How crystals that contain copper compare in density of states near the Fermi level and formation energy

Using VASP 6.6.1 and PBE+D4, we calculated the density of states near the Fermi level and formation energy for 6 crystals that contain copper, and the table shows the results. One property here is not a result of the calculations at all: the mean atomic mass follows from the formula alone.

```
crystal,mean atomic mass (u),DOS within 0.2 eV of the Fermi level (states/eV per atom),formation energy (eV/atom)
CuCl2 (P4/mmm),44.82,0.6,-0.3295
CuCl2 (fluorite),44.82,1.6,-0.1319
CuHgTeS (P3m1),105.95,0.4,-0.0838
CuCl2 (R-3m),44.82,1.1,-0.5157
Li2CuSb (Heusler),49.80,0.3,-0.2592
GaCuTeSe (P4/mmm),84.96,0.4,-0.1650
```

Here density of states near the Fermi level and mean atomic mass pull in opposite directions. Where the density of states near the Fermi level is higher, the mean atomic mass is usually lower. Not every crystal fits. CuHgTeS has a density of states near the Fermi level of 0.4 states/eV per atom and Li2CuSb one of 0.3 states/eV per atom, so the density of states near the Fermi level of CuHgTeS is higher. Yet the mean atomic mass of CuHgTeS is higher: 105.95 u against 49.80 u. Averaged over the 3 crystals that contain chlorine, the density of states near the Fermi level is 1.1 states/eV per atom. Averaged over all the others, it is 0.4 states/eV per atom.